The following table gives calculated maximum zone-centre phonon frequency without LO shift, density and mean nearest-neighbour distance for 7 crystals of three elements. The calculations used r2SCAN+D4 and were carried out with VASP 6.6.1. The column of mean atomic mass is computed from composition, not from the calculations.

| crystal | structure | max. phonon at Γ, no LO shift (cm⁻¹) | mean atomic mass (u) | density (g/cm³) | mean nearest-neighbour distance (Å) |
|---|---|---|---|---|---|
| Hg4Se3S | P-43m | 236 | 133.9 | 7.8 | 2.611 |
| Cd4Se3S | P-43m | 259 | 89.8 | 5.4 | 2.591 |
| K2IBr | P4/mmm | 142 | 71.2 | 3.4 | 3.538 |
| MgHgO2 | P3m1 | 601 | 64.2 | 7.5 | 2.019 |
| K4SeS | R-3m | 183 | 44.6 | 2.1 | 3.221 |
| AgHF2 | R-3m | 1469 | 36.7 | 4.4 | 1.464 |
| CdH2O2 | P-3m1 | 3779 | 29.3 | 5.0 | 1.237 |

The maximum zone-centre phonon frequency without LO shift ranges from 142 cm⁻¹ for K2IBr to 3779 cm⁻¹ for CdH2O2. Read from the top, the order by the maximum zone-centre phonon frequency without LO shift is that by the mean nearest-neighbour distance read from the bottom, for every crystal. For the 3 crystals that contain sulfur, the maximum zone-centre phonon frequency without LO shift averages 226 cm⁻¹. The other crystals average 1498 cm⁻¹.